# Calculated minimum direct gap and mean nearest-neighbour distance of crystals that contain oxygen

Calculations with PBE in VASP 6.6.1 supply the minimum direct gap and mean nearest-neighbour distance of the 13 crystals that contain oxygen shown below.

| crystal | structure | minimum direct gap (eV) | mean nearest-neighbour distance (Å) |
|---|---|---|---|
| Al4GeO8 | C2/m | 3.8 | 1.8130 |
| K2La2Ti3O10 | I4/mmm | 2.2 | 2.0817 |
| LuScAl2O6 | P4/mmm | 2.1 | 1.9819 |
| Ba2GeO4 | I4/mmm | 2.6 | 2.1839 |
| Sr2TiSnO6 | C2/m | 2.8 | 2.1025 |
| BaSr2Zr3O9 | P-3m1 | 3.5 | 2.2584 |
| ZnBe10CdO12 | P1 | 3.2 | 1.6756 |
| KSbO2 | R-3m | 1.5 | 2.4920 |
| ScAlO3 | R3 | 4.5 | 1.9463 |
| SnO2 | Pbca | 0.9 | 2.0765 |
| TiSi2SnO8 | Pmmm | 1.3 | 1.8479 |
| HfSnPb2O6 | I4/m | 2.5 | 2.2018 |
| TiSnO3 | Imma | 0.7 | 2.0927 |

The largest minimum direct gap in the table belongs to ScAlO3 (4.5 eV). The smallest is that of TiSnO3 (0.7 eV). Within this set of crystals, the minimum direct gap shows no evident dependence on the mean nearest-neighbour distance. The minimum direct gap of Sr2TiSnO6 is 2.8 eV, that of SnO2 is 0.9 eV, even though the two crystals hardly differ in mean nearest-neighbour distance (2.1025 Å and 2.0765 Å).